Here we look at 13 crystals with the zinc-blende structure. Their lattice parameter a and density were calculated with r2SCAN+rVV10, using VASP 6.6.1, and are collected in the table. The mean atomic mass is not a result of the calculations. It follows directly from the chemical formula.

```
crystal  a (Å)  mean atomic mass (u)  density (g/cm³)
HgTe      6.61                164.09              7.6
HgSe      6.16                139.78              7.9
PtSe      5.63                137.03             10.2
SnTe      7.13                123.16              4.5
CdTe      6.53                120.00              5.7
CuI       5.99                 95.22              5.9
InAs      6.09                 94.87              5.6
GaAs      5.65                 72.32              5.3
BeTe      5.65                 68.31              5.0
BeSe      5.16                 43.99              4.3
CuO       4.45                 39.77              6.0
NiO       4.42                 37.35              5.7
LiF       4.26                 12.97              2.2
```

Of the crystals in the table, SnTe has the largest lattice parameter a, 7.13 Å, and LiF the smallest, 4.26 Å. On the whole, a higher mean atomic mass goes with a larger lattice parameter a in this table.

Not every pair follows this. Although PtSe has a higher mean atomic mass than InAs (137.03 u against 94.87 u), its lattice parameter a is smaller (5.63 Å against 6.09 Å). The 4 crystals that contain tellurium have a mean lattice parameter a of 6.48 Å. The others have a mean of 5.31 Å.